**Calculated minimum direct gaps of crystals that contain tin**

For 8 crystals that contain tin, the minimum direct gaps were calculated with r2SCAN+rVV10 using VASP 6.6.1, and the results are collected in the following table. Relaxed structures were taken from a prior step with LDA. The mean atomic mass follows from the chemical formula alone and is not a result of the calculations.

| crystal | minimum direct gap (eV) | mean atomic mass (u) |
|---|---|---|
| Cs2SnPbI6 (P4/m) | 0.81 | 135.31 |
| Ba4Zr3SnO12 (Im-3m) | 4.38 | 56.68 |
| Hf2SiSnO8 (I-4m2) | 4.28 | 52.65 |
| Ga2Cd3SnO8 (Cm) | 1.06 | 51.67 |
| SnO2 (rutile) | 1.84 | 50.24 |
| Si5Sn (C2/m) | 0.68 | 43.19 |
| Ge3SnO8 (C2/m) | 2.26 | 38.72 |
| Si5SnC6 (P3m1) | 2.78 | 27.60 |

At one end of the range lies Ba4Zr3SnO12, with a minimum direct gap of 4.38 eV. At the other lies Si5Sn, with 0.68 eV. Here, minimum direct gap and mean atomic mass vary without any clear connection between them. The 5 crystals that contain oxygen have a mean minimum direct gap of 2.76 eV, the others one of 1.42 eV.

Some of these crystals exist only on paper, and calculations like these do not show which of them can be made.